Properties of crystals that contain zinc: band gaps

This table contains band gaps of 14 crystals that contain zinc, computed at the G0W0@PBE level with VASP 6.6.1. The crystal structures had been relaxed beforehand with PBE. Values of mean atomic mass are taken from the formula and were not calculated.

```
crystal      structure  mean atomic mass (u)  band gap (eV)
Zn3CdO4           P3m1                    47           0.81
ZnCdTeSe          Pmm2                    96           1.07
ZnCdTeSe          P3m1                    96           1.31
ZnCdSeS           Pmm2                    72           1.63
LiZnP     half-Heusler                    34           1.83
ZnCd2S3           P3m1                    64           1.89
MgZn3O4           P3m1                    36           2.38
MgZn2O3           P3m1                    34           2.60
ZnGeO3             R3c                    37           2.99
MgZnO2            C2/m                    30           3.69
Mg3ZnO4           Pmmm                    25           4.97
ZnBe3O4           Amm2                    20           5.91
ZnF2          fluorite                    34           5.99
Ca3ZnF8           Cmmm                    28           8.36
```

In general, the band gap is smaller where the mean atomic mass is higher. An exception is seen for ZnGeO3 and LiZnP: ZnGeO3 has the higher mean atomic mass of the two (37 u against 34 u), yet its band gap is larger (2.99 eV against 1.83 eV). Ca3ZnF8 shows the largest band gap of the table and Zn3CdO4 the smallest. Among the listed crystals, 5 contain cadmium. Their mean band gap is 1.34 eV, compared with 4.30 eV for the rest.